Lattice parameter c and product of resistivity and mean free path of crystals of space group Pmm2

Given below are lattice parameter c and product of resistivity and mean free path of 19 crystals of space group Pmm2, as calculated with PBEsol using the unnamed code. The mean atomic mass column is fixed by composition and is not a result of the calculations. Calculations of this kind do not show whether all of these crystals can be made. Some exist only on paper.

| crystal | mean atomic mass (u) | c (Å) | resistivity × mean free path (×10⁻¹⁶ Ω m²) |
|---|---|---|---|
| AlBPN | 20.69 | 4.77 | 14.0 |
| AlGaAsN | 46.41 | 5.05 | 33.9 |
| Al2CuAg | 56.34 | 4.92 | 13.5 |
| GaInAsN | 68.37 | 5.45 | 27.1 |
| VWSiC | 68.72 | 6.25 | 14.7 |
| GaSbAsN | 70.10 | 4.99 | 25.1 |
| AlCuRu2 | 73.17 | 4.60 | 8.3 |
| WMoC2 | 75.95 | 5.01 | 19.7 |
| NiIrSi2 | 76.77 | 4.93 | 14.7 |
| NbWSiC | 79.21 | 6.57 | 13.6 |
| Cu3Au | 96.90 | 4.52 | 8.4 |
| Ta2SiC | 100.50 | 6.48 | 13.4 |
| W2SiC | 101.94 | 6.13 | 14.0 |
| CuAgSn2 | 102.21 | 6.21 | 11.1 |
| AuPd3 | 129.06 | 4.79 | 6.6 |
| Ag3Au | 130.15 | 4.99 | 9.3 |
| CuIrWMo | 133.89 | 4.77 | 9.4 |
| AgIrW2 | 166.94 | 4.90 | 10.0 |
| AgAu3 | 174.69 | 4.93 | 9.0 |

Of all entries, AlGaAsN has the largest product of resistivity and mean free path (33.9 ×10⁻¹⁶ Ω m²) and AuPd3 the smallest (6.6 ×10⁻¹⁶ Ω m²). A larger product of resistivity and mean free path mostly goes with a lower mean atomic mass here. The trend is not followed by W2SiC and AlCuRu2. The product of resistivity and mean free path of W2SiC is larger (14.0 ×10⁻¹⁶ Ω m², against 8.3 ×10⁻¹⁶ Ω m² for AlCuRu2), while the mean atomic mass of W2SiC, at 101.94 u, is higher than the 73.17 u of AlCuRu2. A mean product of resistivity and mean free path of 28.7 ×10⁻¹⁶ Ω m² is found for the 3 crystals that contain arsenic, against 11.9 ×10⁻¹⁶ Ω m² for the rest.